Computed values of ionisation energy, minimum direct gap and electron affinity across sheets that contain bismuth

The following table contains 7 sheets that contain bismuth. For each, the ionisation energy, minimum direct gap and electron affinity were computed with HSE03 in VASP 6.6.1. The geometries were taken from an earlier relaxation carried out with PBE+D3(BJ).

| crystal | form | ionisation energy (eV) | minimum direct gap (eV) | electron affinity (eV) |
|---|---|---|---|---|
| Bi2Se3 | 3 layers | 5.8 | 0.679 | 5.09 |
| BiSb7Te12 | single layer | 5.1 | 1.080 | 4.10 |
| BiBr3 | 2 layers | 7.6 | 3.410 | 4.23 |
| BiSbTe3 | single layer | 5.3 | 1.258 | 4.22 |
| Bi2Te3 | 3 layers | 5.1 | 0.662 | 4.43 |
| Bi3SbTe6 | single layer | 5.5 | 1.421 | 4.30 |
| Bi2S3 | single layer | 6.8 | 1.892 | 5.18 |

In general, the minimum direct gap is larger where the ionisation energy is higher, with some exceptions. Not every pair follows the trend, however. Bi2Se3 has a higher ionisation energy than BiSbTe3, with 5.8 eV compared with 5.3 eV, but its minimum direct gap of 0.679 eV is smaller than the 1.258 eV of BiSbTe3. No crystal in the table exceeds the minimum direct gap of BiBr3, which is 3.410 eV, and none falls below that of Bi2Te3, which is 0.662 eV. The 4 crystals that contain tellurium have a mean minimum direct gap of 1.105 eV, compared with 1.994 eV for the remaining ones.